For 10 crystals that contain tellurium, the Poisson's ratio and formation energy were calculated with SevenNet-l3i5+D3(BJ) using SevenNet, and the results are collected in the following table.

```
crystal,structure,Poisson's ratio,formation energy (eV/atom)
Sc2Te3,R-3m,0.25,-1.21
BiSbTe3,P2/m,0.31,-0.19
In6TeSe4S,Cm,0.31,-0.47
Ga3In5Te3Se5,Cm,0.32,-0.40
Ga4TeSe3,P3m1,0.32,-0.48
Mo4TeSe6S,Pm,0.33,-0.67
Mg8TeSeS6,Cm,0.37,-1.36
Mg5Zn3TeSeS6,Cm,0.37,-1.13
ZnHgTeSe,R3m,0.37,-0.31
CdHgTeSe,R3m,0.39,-0.27
```

- Among all entries, the highest formation energy is found for BiSbTe3 and the lowest formation energy for Mg8TeSeS6, with values of −0.19 eV/atom and −1.36 eV/atom respectively.
- The formation energy and the Poisson's ratio do not appear to be related in any consistent way for these crystals.
- For the 4 crystals that contain sulfur, the formation energy averages −0.91 eV/atom. The remaining entries average −0.48 eV/atom.